Results: ionisation energy and minimum direct gap of films with (100) faces

In the table, 14 films with (100) faces are listed together with their ionisation energy and minimum direct gap, obtained from LDA calculations performed in GPAW.

| crystal | crystal structure | film | ionisation energy (eV) | minimum direct gap (eV) |
|---|---|---|---|---|
| RbGaF4(100) | – | 7 Å, F at the surface | 8.96 | 4.99 |
| CO2(100) | P4_12_12 | 6.0 Å | 8.84 | 4.61 |
| HfTiO4(100) | I-4m2 | 3.9 Å | 7.49 | 4.04 |
| HfO2(100) | P4_2/nmc | 3.5 Å | 6.32 | 3.83 |
| Li2LuCl5(100) | I4/m | 8.1 Å | 7.68 | 3.48 |
| ZrO2(100) | P4_2/nmc | 5.3 Å | 4.91 | 2.58 |
| InHO2(100) | Pmn2_1 | 9.8 Å | 6.81 | 1.87 |
| SiSn(100) | Pmma | 4.1 Å, H-capped | 5.05 | 1.86 |
| CsPbBr3(100) | I4/mcm | 4.0 Å | 5.92 | 1.69 |
| Al3As2P(100) | I-4m2 | 9.9 Å | 5.59 | 1.09 |
| NaAg2SbS4(100) | I-42m | 12.1 Å | 5.61 | 1.02 |
| ScIn3Te2Se2(100) | – | 8 Å, Se at the surface | 5.72 | 0.97 |
| Bi2Se3(100) | Pnma | 17.5 Å | 5.42 | 0.97 |
| Al2InSb2As(100) | I-4m2 | 4.3 Å | 5.04 | 0.93 |

Of the crystals listed, RbGaF4(100) has the largest minimum direct gap, 4.99 eV, and Al2InSb2As(100) has the smallest minimum direct gap, 0.93 eV. The ionisation energies roughly follow the minimum direct gaps, with the higher ionisation energies found mostly among the crystals of larger minimum direct gap. A counterexample is ZrO2(100), whose minimum direct gap (2.58 eV) is larger than that of ScIn3Te2Se2(100) (0.97 eV) but whose ionisation energy (4.91 eV) is lower than the value for ScIn3Te2Se2(100) (5.72 eV).